### Mean nearest-neighbour distance and maximum zone-centre phonon frequency without LO shift across crystals of space group P3m1 that contain tellurium

The table lists mean nearest-neighbour distance and maximum zone-centre phonon frequency without LO shift for 9 crystals of space group P3m1 that contain tellurium, calculated with LDA in CP2K.

<table>
<tr><th>crystal</th><th>mean nearest-neighbour distance (Å)</th><th>max. phonon at Γ, no LO shift (cm⁻¹)</th></tr>
<tr><td>GaGe2SbTe5</td><td>2.884</td><td>174.82</td></tr>
<tr><td>AlGe2SbTe5</td><td>2.869</td><td>274.24</td></tr>
<tr><td>PTeI</td><td>2.771</td><td>317.55</td></tr>
<tr><td>ZnPbTe2</td><td>2.766</td><td>197.15</td></tr>
<tr><td>HgZnTe2</td><td>2.666</td><td>180.75</td></tr>
<tr><td>In4TeSeS2</td><td>2.617</td><td>265.53</td></tr>
<tr><td>Mo2TeSe3</td><td>2.548</td><td>347.61</td></tr>
<tr><td>Al4TeSeS2</td><td>2.422</td><td>469.21</td></tr>
<tr><td>Ga4TeSeS2</td><td>2.411</td><td>331.12</td></tr>
</table>

Where the maximum zone-centre phonon frequency without LO shift is higher, the mean nearest-neighbour distance is mostly smaller. Against this tendency, AlGe2SbTe5 has a higher maximum zone-centre phonon frequency without LO shift than HgZnTe2 (274.24 cm⁻¹ against 180.75 cm⁻¹) and still a larger mean nearest-neighbour distance (2.869 Å against 2.666 Å). Along Al4TeSeS2 2.422 Å, Ga4TeSeS2 2.411 Å, In4TeSeS2 2.617 Å, where only one element changes down its group, the mean nearest-neighbour distance shows no consistent trend.